## Table of formation energy and minimum direct gap for crystals of space group Cm

This entry collects formation energy and minimum direct gap of 11 crystals of space group Cm, each obtained with PBE in VASP.

<table>
<tr><th>crystal</th><th>formation energy (eV/atom)</th><th>minimum direct gap (eV)</th></tr>
<tr><td>Si9Ge5</td><td>0.019</td><td>0.9</td></tr>
<tr><td>In2B3P2N3</td><td>−0.039</td><td>0.7</td></tr>
<tr><td>Ga3In2As2P3</td><td>−0.312</td><td>0.5</td></tr>
<tr><td>Cd6Te3Se2S</td><td>−0.517</td><td>0.3</td></tr>
<tr><td>Mg2Hg2Te3Se</td><td>−0.562</td><td>0.3</td></tr>
<tr><td>Al3Ga3In2N8</td><td>−0.609</td><td>1.3</td></tr>
<tr><td>YSc4Al2InN8</td><td>−1.259</td><td>2.4</td></tr>
<tr><td>ZnSnBi2O6</td><td>−1.306</td><td>2.9</td></tr>
<tr><td>Y2Sc3GaN6</td><td>−1.454</td><td>0.8</td></tr>
<tr><td>Ba2SrTi3O9</td><td>−3.138</td><td>2.6</td></tr>
<tr><td>LaY2AlO6</td><td>−3.242</td><td>2.9</td></tr>
</table>

The formation energies span −3.242 eV/atom (LaY2AlO6) to 0.019 eV/atom (Si9Ge5). In general, the minimum direct gap is smaller where the formation energy is higher. The tendency does not hold for Si9Ge5 and Mg2Hg2Te3Se. With a higher formation energy (0.019 eV/atom against −0.562 eV/atom), Si9Ge5 still has a larger minimum direct gap (0.9 eV against 0.3 eV). In2B3P2N3 and Cd6Te3Se2S likewise break the trend. The formation energy of In2B3P2N3 is higher, at −0.039 eV/atom compared with −0.517 eV/atom, whereas its minimum direct gap is larger: 0.7 eV against 0.3 eV for Cd6Te3Se2S. Averaged over the 3 crystals that contain oxygen, the formation energy is −2.562 eV/atom, compared with −0.592 eV/atom for the rest.